## Maximum zone-centre phonon frequency without LO shift, minimum optical phonon frequency and density of crystals that contain tin

revPBE calculations in SIESTA gave the maximum zone-centre phonon frequency without LO shift, minimum optical phonon frequency and density listed here for 8 crystals that contain tin.

```
crystal     structure  max. phonon at Γ, no LO shift (cm⁻¹)  min. optical phonon at Γ (cm⁻¹)  density (g/cm³)
Pd3Sn      Cu3Au type                                180.97                             96.6             10.7
SnO2           rutile                                676.24                             54.0              6.3
GeSnO4           Cmmm                                725.43                             68.3              6.1
ZnSnN2           P3m1                                587.11                             81.2              6.0
Sn3N4          P6_3/m                                715.44                            -82.3              5.5
ZnSnAs2         I-42d                                215.58                             55.0              5.0
Mg2Sn    antifluorite                                237.11                            195.7              3.4
MgSnP2           P3m1                                377.18                             75.2              3.2
```

Pd3Sn has the highest density in the table, 10.7 g/cm³, and MgSnP2 the lowest density, 3.2 g/cm³. In this table, density and maximum zone-centre phonon frequency without LO shift show no clear relation. In this table a negative frequency denotes an imaginary mode. Its presence means the structure is unstable as given.